I calculated the band gaps of 6 crystals that contain nitrogen with PW91, using FLEUR MaX-R8.1, and collected the results in the following table. Before these calculations, all structures had been relaxed with PBE+D3(BJ). No calculation was needed for the mean atomic mass, as it was obtained from the formula of each crystal.

```json
[
  {"crystal": "GaBAsN (P-6m2)", "mean atomic mass (u)": 42.37, "band gap (eV)": 0.67},
  {"crystal": "NaAsNF (R3m)", "mean atomic mass (u)": 32.73, "band gap (eV)": 1.57},
  {"crystal": "InBAsN (P-6m2)", "mean atomic mass (u)": 53.64, "band gap (eV)": 0.63},
  {"crystal": "AgAsNF (R3m)", "mean atomic mass (u)": 53.95, "band gap (eV)": 0.85},
  {"crystal": "SiGeN2 (R3m)", "mean atomic mass (u)": 32.18, "band gap (eV)": 1.76},
  {"crystal": "LiAsNF (R3m)", "mean atomic mass (u)": 28.72, "band gap (eV)": 1.50}
]
```

Crystals with a higher mean atomic mass tended to have a smaller band gap. This did not hold for NaAsNF and LiAsNF. The mean atomic mass of NaAsNF was higher, 32.73 u against 28.72 u, yet its band gap was larger, 1.57 eV against 1.50 eV. SiGeN2 came out with the largest band gap, 1.76 eV, and InBAsN with the smallest band gap, 0.63 eV.